# Density and Young's modulus calculated for crystals of three elements

We consider 10 crystals of three elements. Their density and Young's modulus were calculated at the PBEsol level with VASP and are listed in the table.

```
crystal   structure  density (g/cm³)  Young's modulus (GPa)
BaMg3O4       Pm-3m              4.2                 157.26
SrAl2Te4       I422              4.8                  42.97
MgCd3S4       P-43m              4.2                  48.00
Hf2NbC3      I4/mmm             11.4                 503.75
Zr2HfO6          C2              3.4                  26.75
YVAl6          I4mm              3.7                 179.07
KNaCl2       P4/mmm              2.1                  29.58
AgAsN2        I-42d              6.9                 119.29
Si4GeSn3      P-43m              4.4                 101.12
Ge3PbO8        Immm              7.2                 214.58
```

The Young's modulus ranges from 26.75 GPa for Zr2HfO6 to 503.75 GPa for Hf2NbC3. As a rule, though not without exceptions, the crystals with the higher Young's moduli also show the higher densities. An example that departs from the trend is YVAl6. Its Young's modulus of 179.07 GPa lies above the 42.97 GPa of SrAl2Te4, yet its density is lower: 3.7 g/cm³ against 4.8 g/cm³.